# Computed lattice parameter c, volume per atom and density for crystals of space group I4/mcm that contain nitrogen

For 10 crystals of space group I4/mcm that contain nitrogen, the lattice parameter c, volume per atom and density were calculated with PBEsol, using VASP. The results are given in the following table. The mean atomic mass given in the table was not a result of the calculations but followed directly from the chemical formula.

| crystal | c (Å) | volume per atom (Å³) | density (g/cm³) | mean atomic mass (u) |
|---|---|---|---|---|
| RbN3 | 9.37 | 32.19 | 1.64 | 31.87 |
| SrTaNO2 | 8.20 | 12.83 | 8.14 | 62.91 |
| NaN3 | 9.17 | 19.98 | 1.35 | 16.25 |
| KN3 | 9.34 | 28.59 | 1.18 | 20.28 |
| CsN3 | 9.29 | 35.76 | 2.03 | 43.73 |
| SrBiNO2 | 8.48 | 14.87 | 7.65 | 68.52 |
| SrSbNO2 | 8.04 | 13.04 | 6.50 | 51.08 |
| BaBe2N2 | 8.27 | 13.16 | 4.63 | 36.67 |
| CaBe2N2 | 6.74 | 10.35 | 2.76 | 17.22 |
| SrBe2N2 | 7.46 | 11.69 | 3.80 | 26.73 |

Crystals with a larger volume per atom generally also had a larger lattice parameter c. This did not hold for CsN3 and RbN3. The volume per atom of CsN3, 35.76 Å³, exceeded that of RbN3, 32.19 Å³, but the lattice parameter c of CsN3 was smaller, at 9.29 Å against 9.37 Å. The lattice parameter c increased steadily down the group in the series CaBe2N2 6.74 Å, SrBe2N2 7.46 Å, BaBe2N2 8.27 Å.